**Mean nearest-neighbour distance, density and formation energy for a set of crystals of space group Pnma**

For 17 crystals of space group Pnma, the mean nearest-neighbour distance, density and formation energy were calculated with SevenNet-l3i5 in SevenNet and collected in the table below. The mean atomic mass was worked out from the formula and was not part of the computed results.

| crystal | mean nearest-neighbour distance (Å) | mean atomic mass (u) | density (g/cm³) | formation energy (eV/atom) |
|---|---|---|---|---|
| FeCoP | 2.189 | 48.6 | 7.460 | −0.581 |
| SrHfO3 | 2.183 | 62.8 | 7.514 | −3.399 |
| GdScO3 | 2.142 | 50.0 | 6.492 | −3.512 |
| MgGeO3 | 1.946 | 29.0 | 5.040 | −2.030 |
| Li2HIO | 1.714 | 31.6 | 2.644 | −1.479 |
| TiSi | 2.484 | 38.0 | 4.227 | −0.796 |
| TiNiSi | 2.401 | 44.9 | 5.638 | −0.875 |
| MgCO3 | 1.458 | 16.9 | 2.809 | −2.019 |
| MoAs | 2.549 | 85.4 | 8.622 | −0.268 |
| CoSi | 2.290 | 43.5 | 6.227 | −0.552 |
| HfNbP | 2.604 | 100.8 | 9.700 | −0.859 |
| CuAsTe | 2.457 | 88.7 | 5.752 | −0.038 |
| Rh2Sn | 2.695 | 108.2 | 11.030 | −0.394 |
| MnCoP | 2.255 | 48.3 | 7.111 | −0.667 |
| SrH2 | 2.468 | 29.9 | 3.319 | −0.530 |
| PtGe | 2.517 | 133.9 | 13.120 | −0.489 |
| HfSnO3 | 2.143 | 69.0 | 7.970 | −2.511 |

The highest formation energy in the table belonged to CuAsTe (−0.038 eV/atom), the lowest to GdScO3 (−3.512 eV/atom). In most pairs of crystals, the one with the larger mean nearest-neighbour distance also had the higher formation energy. An example that did not follow was HfNbP against CuAsTe. The mean nearest-neighbour distance was 2.604 Å for HfNbP and 2.457 Å for CuAsTe, yet the formation energy of HfNbP (−0.859 eV/atom) was lower than that of CuAsTe (−0.038 eV/atom). The 6 crystals that contain oxygen had a mean formation energy of −2.492 eV/atom, the others one of −0.550 eV/atom.